Below are 17 crystals of space group Fm-3m with their density of states near the Fermi level, formation energy, mean nearest-neighbour distance and density. The values come from calculations with SCAN, run in VASP.

| crystal | DOS within 0.2 eV of the Fermi level (states/eV per atom) | formation energy (eV/atom) | mean nearest-neighbour distance (Å) | density (g/cm³) |
|---|---|---|---|---|
| Li3La | 1.081 | 0.19 | 3.251 | 2.506 |
| Cu3Sn | 0.198 | 0.07 | 2.622 | 9.260 |
| Ag3Au | 0.262 | −0.03 | 2.810 | 12.658 |
| LaMg3 | 0.468 | −0.14 | 3.237 | 3.369 |
| Pd3Sn | 0.397 | −0.46 | 2.743 | 11.441 |
| Li3Au | 0.293 | −0.51 | 2.681 | 6.098 |
| Ca6SiGeN2 | 0.768 | −0.81 | 2.592 | 2.793 |
| Ca6SiSnN2 | 0.749 | −0.85 | 2.616 | 3.055 |
| Ca6AuSiN2 | 0.568 | −0.86 | 2.594 | 3.725 |
| Ca6SiBiN2 | 0.486 | −0.97 | 2.616 | 3.722 |
| HfNbPb2O6 | 0.447 | −2.45 | 2.204 | 9.503 |
| CsLaTa2O6 | 0.292 | −2.89 | 2.205 | 8.969 |
| BaWF6 | 1.803 | −3.01 | 2.038 | 3.868 |
| NaLaTa2O6 | 0.280 | −3.01 | 2.162 | 8.086 |
| KLaTa2O6 | 0.282 | −3.05 | 2.173 | 8.168 |
| Ba2TiNbO6 | 0.222 | −3.31 | 2.187 | 6.353 |
| Ba2ZrNbO6 | 0.228 | −3.37 | 2.235 | 6.395 |

- The density and the density of states near the Fermi level tend to move in opposite directions. A higher density mostly goes with a lower density of states near the Fermi level.
- One exception is Pd3Sn. It has a higher density than Ba2TiNbO6 (11.441 g/cm³ against 6.353 g/cm³), but a higher density of states near the Fermi level (0.397 states/eV per atom against 0.222 states/eV per atom).
- The density of states near the Fermi level is highest for BaWF6 (1.803 states/eV per atom) and lowest for Cu3Sn (0.198 states/eV per atom).